### Computed effective hole mass, volume per atom and band gap of crystals of space group Cmcm

We calculated the effective hole mass, volume per atom and band gap of 12 crystals of space group Cmcm with AM05. The calculations were run in SIESTA, and the results are collected in the table below.

\begin{tabular}{lrrr}
\hline
crystal & hole mass (mₑ) & volume per atom (Å³) & band gap (eV) \\
\hline
SrLuCuS3 & 0.6 & 20.5 & 1.2 \\
NaAuO2 & 2.1 & 15.5 & 0.9 \\
SrScCuS3 & 0.5 & 19.6 & 0.9 \\
NaAgS & 0.5 & 21.0 & 1.7 \\
AgPbI3 & 0.6 & 34.9 & 1.5 \\
TlCu2Br3 & 1.2 & 27.4 & 2.1 \\
CsCu2I3 & 1.0 & 35.2 & 2.1 \\
NaCu2Br3 & 2.4 & 27.7 & 1.9 \\
InPbI3 & 1.2 & 40.0 & 1.8 \\
SrTlI3 & 2.3 & 41.8 & 3.4 \\
CsCu2Br3 & 1.8 & 29.3 & 1.8 \\
TlPbI3 & 0.6 & 40.5 & 2.0 \\
\hline
\end{tabular}

Averaged over the 3 crystals that contain thallium, the band gap is 2.5 eV, compared with 1.5 eV for the rest. As a rule, crystals with a larger volume per atom also have a larger band gap, though the tendency is not strict.

One exception is InPbI3. Its volume per atom is larger than that of TlCu2Br3 (40.0 Å³ against 27.4 Å³), yet its band gap is smaller (1.8 eV against 2.1 eV). AgPbI3 and NaCu2Br3 likewise go against the tendency. Of the two, AgPbI3 has the larger volume per atom (34.9 Å³, compared with 27.7 Å³ for NaCu2Br3), and still its band gap of 1.5 eV is smaller than the 1.9 eV of NaCu2Br3.